Table of longitudinal speed of sound, elastic constant C13 and formation energy for crystals that contain tantalum

The table below lists the longitudinal speed of sound, elastic constant C13 and formation energy I have calculated so far for 11 crystals that contain tantalum, using MACE-MPA-0 in MACE 0.3.16.

```
crystal    structure  longitudinal speed of sound (km/s)  C13 (GPa)  formation energy (eV/atom)
Rb2KTa3O9       P3m1                                 4.7       34.9                       -2.75
Li2TaNbO6         R3                                 5.8       62.2                       -2.76
Na2TaNbO6       P4mm                                 6.4       85.2                       -2.68
BaTa2PbO6     P4/mmm                                 5.2      108.3                       -2.62
TaVWSi6         I4mm                                 7.2      120.1                       -0.40
TaVN2          P-6m2                                 6.0      125.6                       -0.95
Ta2NbSiC2       I4mm                                 5.7      131.6                       -0.32
TaW3Si8       I4/mmm                                 7.4      151.0                       -0.37
Zr2HfTaN4      P-6m2                                 6.7      166.7                       -1.58
Ta2Mo2CN       I-4m2                                 5.0      201.1                       -0.39
Zr3Ta4C7         R3m                                 7.5      206.3                       -0.78
```

Of the crystals in the table, Zr3Ta4C7 has the highest elastic constant C13 (206.3 GPa) and Rb2KTa3O9 the lowest elastic constant C13 (34.9 GPa). As far as I can see, the elastic constant C13 tends to follow the formation energy: where the formation energy is higher, the elastic constant C13 is usually higher too. The trend fails for Ta2NbSiC2 and Zr3Ta4C7. Ta2NbSiC2 leads in formation energy, -0.32 eV/atom to -0.78 eV/atom, and yet its elastic constant C13 of 131.6 GPa is lower than the 206.3 GPa of Zr3Ta4C7.